## Calculated minimum direct gap and mean nearest-neighbour distance of crystals that contain zinc

In the table, 11 crystals that contain zinc are given with their minimum direct gap and mean nearest-neighbour distance, which were obtained from PBE+rVV10L calculations in VASP. Unlike the other columns, the mean atomic mass follows directly from the formula.

```json
[
  {"crystal": "ZnSiO3", "structure": "R-3", "minimum direct gap (eV)": 3.87, "mean nearest-neighbour distance (Å)": 1.829, "mean atomic mass (u)": 28.29},
  {"crystal": "ZnGeO3", "structure": "R-3", "minimum direct gap (eV)": 2.17, "mean nearest-neighbour distance (Å)": 1.931, "mean atomic mass (u)": 37.20},
  {"crystal": "ZnHF", "structure": "half-Heusler", "minimum direct gap (eV)": 1.99, "mean nearest-neighbour distance (Å)": 2.140, "mean atomic mass (u)": 28.46},
  {"crystal": "MgZnO2", "structure": "P-4m2", "minimum direct gap (eV)": 1.85, "mean nearest-neighbour distance (Å)": 1.985, "mean atomic mass (u)": 30.42},
  {"crystal": "ZnSnO3", "structure": "R-3", "minimum direct gap (eV)": 1.38, "mean nearest-neighbour distance (Å)": 2.050, "mean atomic mass (u)": 46.42},
  {"crystal": "SrZn2P2", "structure": "P-3m1", "minimum direct gap (eV)": 0.87, "mean nearest-neighbour distance (Å)": 2.579, "mean atomic mass (u)": 56.07},
  {"crystal": "SrZn2N2", "structure": "P-3m1", "minimum direct gap (eV)": 0.45, "mean nearest-neighbour distance (Å)": 2.246, "mean atomic mass (u)": 49.28},
  {"crystal": "Zn2TeSe", "structure": "P3m1", "minimum direct gap (eV)": 0.43, "mean nearest-neighbour distance (Å)": 2.522, "mean atomic mass (u)": 84.33},
  {"crystal": "Zn6Te3SeS2", "structure": "P31m", "minimum direct gap (eV)": 0.29, "mean nearest-neighbour distance (Å)": 2.449, "mean atomic mass (u)": 76.51},
  {"crystal": "SrZn2As2", "structure": "P-3m1", "minimum direct gap (eV)": 0.26, "mean nearest-neighbour distance (Å)": 2.672, "mean atomic mass (u)": 73.64},
  {"crystal": "Zn2IN", "structure": "P3m1", "minimum direct gap (eV)": 0.15, "mean nearest-neighbour distance (Å)": 2.158, "mean atomic mass (u)": 67.92}
]
```

The largest minimum direct gap in the table is found for ZnSiO3 (3.87 eV), the smallest for Zn2IN (0.15 eV). When the crystals are compared by mean atomic mass, those with the higher values are mostly found to have a smaller minimum direct gap. An exception is found for Zn2TeSe and Zn2IN: the mean atomic mass of Zn2TeSe is higher (84.33 u against 67.92 u), yet its minimum direct gap is larger (0.43 eV against 0.15 eV). Averaged over the 4 crystals that contain oxygen, the minimum direct gap is 2.32 eV. For the remaining crystals, the average is 0.63 eV. Although the mean atomic mass is nearly the same for ZnSiO3 (28.29 u) and ZnHF (28.46 u), their minimum direct gap is not: 3.87 eV for ZnSiO3, 1.99 eV for ZnHF.